Results for crystals that contain antimony: mean nearest-neighbour distances

Here are 16 crystals that contain antimony with their mean nearest-neighbour distances, calculated with PBEsol using the unnamed code. As for the mean atomic mass, that is taken from the formula rather than calculated.

| crystal | structure | mean atomic mass (u) | mean nearest-neighbour distance (Å) |
|---|---|---|---|
| MgBiSbO6 | P4_2nm | 50.1 | 2.02 |
| CuSbS2 | Pnma | 62.4 | 2.32 |
| In2SbN | R3m | 91.4 | 2.34 |
| ZnGaSbS | R3m | 72.2 | 2.42 |
| Al5GaIn2Sb4As4 | P1 | 76.3 | 2.54 |
| AlIn4Sb2P3 | R3m | 82.3 | 2.55 |
| RuSb4 | P-1 | 117.6 | 2.63 |
| In7SbAs6 | R3m | 98.2 | 2.65 |
| In4SbAs3 | Cm | 100.7 | 2.66 |
| Li4CuAuSb2 | R3m | 66.5 | 2.71 |
| AlIn3Tl2Sb6 | C222 | 125.9 | 2.77 |
| SrGeSb | R3 | 94.0 | 2.84 |
| AgAu2Sb2 | I4/mmm | 149.1 | 2.88 |
| InAlSb2 | R-3m | 96.3 | 2.89 |
| BaSr2Pt3Sb3 | R32 | 140.3 | 2.89 |
| GeSb2Te4 | R-3m | 118.1 | 2.98 |

In terms of mean nearest-neighbour distance, the range runs from 2.02 Å for MgBiSbO6 up to 2.98 Å for GeSb2Te4. On the whole, the mean nearest-neighbour distance rises with the mean atomic mass in this table. Compare In2SbN with Li4CuAuSb2. The mean atomic mass of In2SbN is higher (91.4 u against 66.5 u), and still its mean nearest-neighbour distance of 2.34 Å is smaller than that of Li4CuAuSb2, which is 2.71 Å.